The data set covers 15 crystals that contain oxygen. Their band gaps are computed values, from PBE calculations run in Quantum ESPRESSO 7.5. The calculations use structures previously relaxed with a different method, PBEsol. The mean atomic mass is not a calculated result. It follows directly from the chemical formula.

```
crystal,mean atomic mass (u),band gap (eV)
Ba4PtO6 (R-3c),76.4,1.831
LaScIn2O6 (P-6m2),51.0,1.247
Sc2TaNbO8 (C222),41.0,2.435
Ti2AlO4 (spinel),26.7,0.000
CdTiO3 (R-3),41.7,3.050
SrCaNb2O6 (P4/mmm),41.0,0.000
SnPbO3 (I4/m),74.8,1.518
SrTi2SnO6 (P4/mmm),39.8,1.554
Mn2Cd2O7 (Fd-3m),40.6,0.000
Sr2PdTeO6 (I4/m),50.5,0.929
HfTaPb2O6 (Fm-3m),87.0,0.000
Ba3Sn2B6O16 (P-1),35.9,3.015
RuBiO3 (R3c),71.6,0.000
Y2Tl2S3O (Pm),87.3,1.334
Sr2MnInO5F (Pmmm),44.4,0.000
```

HfTaPb2O6 (87.0 u) and Y2Tl2S3O (87.3 u) are almost matched in mean atomic mass, yet their band gap differs noticeably, at 0.000 eV and 1.334 eV respectively. No consistent link between mean atomic mass and band gap is apparent in these data. The 3 crystals that contain tin have a mean band gap of 2.029 eV. For the remaining entries the mean is 0.902 eV.